**Distance to the site's neighbours and change in volume per atom of point defects in crystals that contain oxygen**

The values of distance to the site's neighbours and change in volume per atom shown here for 17 point defects in crystals that contain oxygen were obtained from calculations with PET-OMat-S, run in UPET.

```
crystal    crystal structure                                                             defect  mean distance to neighbours (Å)  change in volume (%)
La3FeO6               Cmc2_1                                                            4.17% N                             1.82                 0.162
SiGe3O8                 C2/m                                                           16.7% Ga                             1.97                 1.227
BiFeO3                   R3c                                         Ge-doped, cell of 30 atoms                             1.99                -2.954
Re2MoO9                 Cmmm                                                            5.56% F                             2.01                 0.515
AlCuO2              P6_3/mmc                                         Pd-doped, cell of 32 atoms                             2.01                 0.648
ScTaO4                  Cmmm  Hf-doped, −3% biaxial strain in the (100) plane, cell of 24 atoms                             2.04                 0.888
BaSnO3      cubic perovskite                                                             25% Fe                             2.07                -1.580
CsSbO3      cubic perovskite                                         Sn-doped, cell of 40 atoms                             2.18                 0.593
BaZr2PbO6               Pmm2                                                            16.7% F                             2.20                 1.260
Li2Si2O5                Ccc2                                                           12.5% Cd                             2.22                 3.381
AlInO3                   R32                                                             25% Sn                             2.22                 1.640
Ba2NbFeO6             P4/mmm                                                            8.33% F                             2.23                 1.361
Mg2Zn3O5                  Cm                                                           16.7% Au                             2.31                 2.250
CeO2                fluorite                                                            6.25% N                             2.38                 0.564
Ta2O5                   Cmmm                                                             20% Cl                             2.40                20.637
HfTi3O8                   Pm                                          P-doped, cell of 24 atoms                             2.65                -2.207
RbClO3                   R3m                                                             25% Sr                             2.93                -7.199
```

Within this set, there is no evident tendency linking change in volume per atom with distance to the site's neighbours. The mean distance to the site's neighbours is 2.01 Å for the 3 crystals that contain iron and 2.26 Å for all other entries.